The table below lists the maximum atomic spin moments of 13 crystals of space group R3, calculated with LDA in GPAW 26.7.0. The geometries come from an earlier relaxation with rev-vdW-DF2. The mean atomic mass is not a calculated result but follows directly from the chemical formula.

| crystal | mean atomic mass (u) | max. spin moment of an atom (μB) |
|---|---|---|
| CrFeBr3F3 | 50.57 | 3.72 |
| TiCrCl6 | 39.07 | 2.86 |
| MnGeCl6 | 42.53 | 4.27 |
| CrFeI3Br3 | 91.03 | 3.49 |
| CrFeBr3Cl3 | 56.74 | 3.61 |
| Mo2GePbTe6 | 123.73 | 1.64 |
| LiAuMoCl6 | 56.95 | 1.51 |
| MoSiSnO6 | 37.64 | 1.55 |
| TiMnI6 | 108.03 | 4.05 |
| CrCoCl6 | 40.45 | 2.61 |
| LiAuReCl6 | 66.98 | 1.95 |
| LiAgReI6 | 118.05 | 1.95 |
| MnPbCl6 | 59.35 | 2.72 |

For the crystals listed, the mean atomic mass varies without any clear dependence on the maximum atomic spin moment. For the 3 crystals that contain molybdenum, the mean maximum atomic spin moment comes to 1.57 μB, whereas the other crystals average 3.12 μB.